Calculations with SevenNet-l3i5, performed in SevenNet 0.13.0, provide the minimum optical phonon frequency and maximum zone-centre phonon frequency without LO shift of the 14 crystals that contain lead shown below. No calculation is involved in the mean atomic mass, which is obtained from the formula of each crystal.

```
crystal        structure  mean atomic mass (u)  min. optical phonon at Γ (cm⁻¹)  max. phonon at Γ, no LO shift (cm⁻¹)
GeSnPbC             P3m1                 102.6                               35                                 509.1
ErZnPb      half-Heusler                 146.6                              109                                 154.2
NaAlPb            P4/nmm                  85.7                              -43                                 184.3
HfSnPb2O6           Pmm2                  80.8                              -55                                 688.8
FePb2TeO6          Fm-3m                  69.4                             -166                                 709.1
TiVPb2O6          P4/mmm                  60.9                             -190                                 632.4
CaCuPbO4            I4mm                  53.5                              -84                                 630.1
BaSrPb2O6           Imm2                  73.5                              -66                                 535.6
LaNbPb2O6           Pmm2                  74.2                             -130                                 831.9
Tl2CuPb2O6        I4/mmm                  89.3                              -94                                 610.6
Pb7Se2S5            C2/m                 126.3                               15                                 207.8
ScNbPb2O6           Amm2                  64.8                               41                                 690.3
LaNbPb2O6          Fm-3m                  74.2                             -207                                 776.0
Si2Ge3Pb           I-4m2                  80.2                               60                                 347.7
```

Of the crystals listed, ErZnPb has the highest minimum optical phonon frequency, at 109 cm⁻¹, and LaNbPb2O6 (Fm-3m) has the lowest, at -207 cm⁻¹. In most cases, a crystal with a higher minimum optical phonon frequency than another has the lower maximum zone-centre phonon frequency without LO shift of the two.

Against this tendency, the maximum zone-centre phonon frequency without LO shift of ScNbPb2O6 is higher than that of BaSrPb2O6, 690.3 cm⁻¹ as opposed to 535.6 cm⁻¹, even though ScNbPb2O6 has the higher minimum optical phonon frequency of the two (41 cm⁻¹ as opposed to -66 cm⁻¹). A mean minimum optical phonon frequency of -106 cm⁻¹ is found for the 9 crystals that contain oxygen, against 35 cm⁻¹ for all others in the table. The phonon table reports imaginary frequencies as negative values, and any such value indicates that the structure is not stable in this form.